Crystals of space group R32: formation energy, maximum zone-centre phonon frequency without LO shift and minimum optical phonon frequency

This exercise uses 13 crystals of space group R32. Their formation energy, maximum zone-centre phonon frequency without LO shift and minimum optical phonon frequency come from calculations with MACE-MPA-0 in MACE.

\begin{tabular}{lrrr}
\hline
crystal & formation energy (eV/atom) & max. phonon at Γ, no LO shift (cm⁻¹) & min. optical phonon at Γ (cm⁻¹) \\
\hline
PtMo2 & -0.1500 & 132 & 89 \\
YTlO3 & -2.2097 & 525 & 92 \\
LaIn2BiO6 & -2.0371 & 588 & -145 \\
SrLa2SnO6 & -2.7115 & 603 & -118 \\
LaScIn2O6 & -2.5239 & 609 & -232 \\
CaZrIn2O6 & -2.3060 & 624 & -280 \\
Sc2TiPbO6 & -2.8232 & 697 & -312 \\
Lu2YAlO6 & -3.3875 & 701 & -169 \\
MgAl2SnO6 & -2.5180 & 705 & -223 \\
BaSc2TiO6 & -3.1638 & 731 & -315 \\
SrTiAl2O6 & -2.9289 & 797 & -350 \\
NdAl2BO6 & -2.6976 & 877 & -71 \\
LaY3B4O12 & -3.2453 & 1212 & -31 \\
\hline
\end{tabular}

Sort the crystals by formation energy. The maximum zone-centre phonon frequency without LO shift then mostly falls. So a higher formation energy tends to mean a lower maximum zone-centre phonon frequency without LO shift. Not every pair follows the trend. Take NdAl2BO6 and Lu2YAlO6, with a formation energy of -2.6976 eV/atom and -3.3875 eV/atom. The maximum zone-centre phonon frequency without LO shift values are 877 cm⁻¹ and 701 cm⁻¹. So the maximum zone-centre phonon frequency without LO shift of NdAl2BO6 is higher, against the trend. MgAl2SnO6 and SrLa2SnO6 give a second exception. MgAl2SnO6 has the higher formation energy, -2.5180 eV/atom against -2.7115 eV/atom. Yet its maximum zone-centre phonon frequency without LO shift is higher, at 705 cm⁻¹ against 603 cm⁻¹ for SrLa2SnO6. Of all the crystals, PtMo2 has the highest formation energy. It is -0.1500 eV/atom. At the other end stands Lu2YAlO6, with -3.3875 eV/atom.

Negative entries in the phonon table are not negative frequencies. They stand for imaginary frequencies. An imaginary frequency shows that the structure is not stable in this form.